The following table contains 8 crystals that contain palladium. For each, the density and mean nearest-neighbour distance were computed with PBEsol in VASP 6.6.1.

```
crystal        structure  density (g/cm³)  mean nearest-neighbour distance (Å)
Pd4PtRuBi6           R-3             12.5                               2.7575
Hf2ZnPd          Heusler             12.5                               2.8375
AgAuPd2Sb2          P3m1             11.6                               2.8204
Mn2Ni3Pd2Pt         Pmm2             11.4                               2.5620
Ag3Pd         Cu3Au type             11.1                               2.8304
Ni3Pd               Pmmm             10.2                               2.4567
TiPdPt2Si3Ge          Pm              9.5                               2.4542
Sr2PdTeO6           I4/m              6.3                               2.0966
```

Crystals with a larger mean nearest-neighbour distance tend to have a higher density as well, although the relation is not strict. Not every pair follows the trend, however. Ag3Pd has a larger mean nearest-neighbour distance than Pd4PtRuBi6, with 2.8304 Å compared with 2.7575 Å, but its density of 11.1 g/cm³ is lower than the 12.5 g/cm³ of Pd4PtRuBi6.